The c-axis Drude plasma energy and density of 16 crystals that contain gallium have been calculated with PBE, using VASP 6.6.1. The results are collected in the following table. It should be kept in mind that the mean atomic mass is given by the formula alone.

```
crystal   structure  c-axis Drude plasma energy (eV)  density (g/cm³)  mean atomic mass (u)
TaGa2        P6/mmm                             5.51             10.8                   107
TaGa3        I4/mmm                             2.71             10.1                    98
HfGa2        P6/mmm                             7.20             10.1                   106
NbGa3        I4/mmm                             2.35              7.8                    76
MnGa         P4/mmm                             6.28              7.7                    62
Ga3Ni2        P-3m1                             4.40              7.7                    65
Ga3CoCu        P3m1                             3.50              7.5                    66
YGa2Ni2C     I4/mmm                             4.22              6.4                    60
LaGa2        P6/mmm                             3.34              6.4                    93
TiGa         P4/mmm                             4.21              6.2                    59
Ga2BiAs         R3m                             1.11              6.2                   106
Ti2Ga      P6_3/mmc                             4.66              5.7                    55
Ga3AsN2        P3m1                             1.75              5.6                    52
Ga2AsN          R3m                             1.54              5.4                    57
LaAl2Ga2      P-3m1                             4.57              4.8                    66
Li2Ga      P6_3/mmc                             6.94              2.9                    28
```

In this set, the density and the c-axis Drude plasma energy appear to be unrelated. A clear difference in c-axis Drude plasma energy is found between NbGa3 (2.35 eV) and MnGa (6.28 eV), despite a nearly identical density of 7.8 g/cm³ and 7.7 g/cm³.